**Crystals that contain oxygen: Debye temperature, effective electron mass and effective hole mass**

Calculations with PBE in the unnamed plane-wave code provided the Debye temperature, effective electron mass and effective hole mass of 8 crystals that contain oxygen, which are summarized in the table below. Only the mean atomic mass is not a calculated quantity here. It is fixed by the formula.

<table>
<tr><th>crystal</th><th>structure</th><th>mean atomic mass (u)</th><th>elastic Debye temperature (K)</th><th>electron mass (mₑ)</th><th>hole mass (mₑ)</th></tr>
<tr><td>Zr4Te3SO4</td><td>R3</td><td>70.31</td><td>311</td><td>1.27</td><td>0.578</td></tr>
<tr><td>KBa4P3O</td><td>I4/mcm</td><td>77.48</td><td>219</td><td>0.78</td><td>0.828</td></tr>
<tr><td>SrHfO3</td><td>P4/mbm</td><td>62.82</td><td>494</td><td>0.51</td><td>1.316</td></tr>
<tr><td>ScZnGaO4</td><td>Imma</td><td>34.87</td><td>551</td><td>0.28</td><td>1.337</td></tr>
<tr><td>La2Si3N4O3</td><td>P-42_1m</td><td>38.84</td><td>572</td><td>1.20</td><td>1.456</td></tr>
<tr><td>Be2Al3GaO8</td><td>Pm</td><td>21.19</td><td>656</td><td>0.44</td><td>2.530</td></tr>
<tr><td>MgAlInO4</td><td>R3m</td><td>32.87</td><td>551</td><td>0.30</td><td>2.708</td></tr>
<tr><td>ZrHfSiGeO8</td><td>Pmmm</td><td>41.54</td><td>599</td><td>0.32</td><td>2.712</td></tr>
</table>

The Debye temperature and the effective hole mass tend to rise together: a higher Debye temperature usually comes with a larger effective hole mass. Against this trend, La2Si3N4O3 has a higher Debye temperature than MgAlInO4 (572 K versus 551 K), and still the effective hole mass of La2Si3N4O3 is smaller: 1.456 mₑ against 2.708 mₑ. At the upper end of the Debye temperature column stands Be2Al3GaO8 with 656 K. At the lower end stands KBa4P3O with 219 K.